# Density and Fermi velocity of crystals that contain silicon

I calculated the density and Fermi velocity of 10 crystals that contain silicon with PBEsol, using GPAW 26.7.0, and the values are collected in the table below.

| crystal | structure | density (g/cm³) | mean Fermi velocity (×10⁵ m/s) |
|---|---|---|---|
| Ag2HgSi | F-43m | 10.31 | 7.5 |
| HfCoSi | half-Heusler | 9.34 | 1.7 |
| CoNiSiGe | Pmmm | 7.90 | 4.6 |
| ZrVSiGe | Pmm2 | 6.30 | 3.1 |
| SiSn | CsCl type | 5.94 | 13.6 |
| NbSi2 | P6/mmm | 5.71 | 7.6 |
| NbSiC2 | P-4m2 | 4.93 | 3.6 |
| TiSi2 | I4/mmm | 4.12 | 4.4 |
| CdSiP2 | R3m | 3.91 | 3.7 |
| LiSi | Immm | 1.59 | 6.7 |

- The density ranges from 1.59 g/cm³ for LiSi up to 10.31 g/cm³ for Ag2HgSi.
- As far as I can tell, knowing the Fermi velocity of a crystal in this set tells you little about its density.
- The density of Ag2HgSi is 10.31 g/cm³ and that of NbSi2 is 5.71 g/cm³, even though their Fermi velocities are nearly equal (7.5 ×10⁵ m/s and 7.6 ×10⁵ m/s).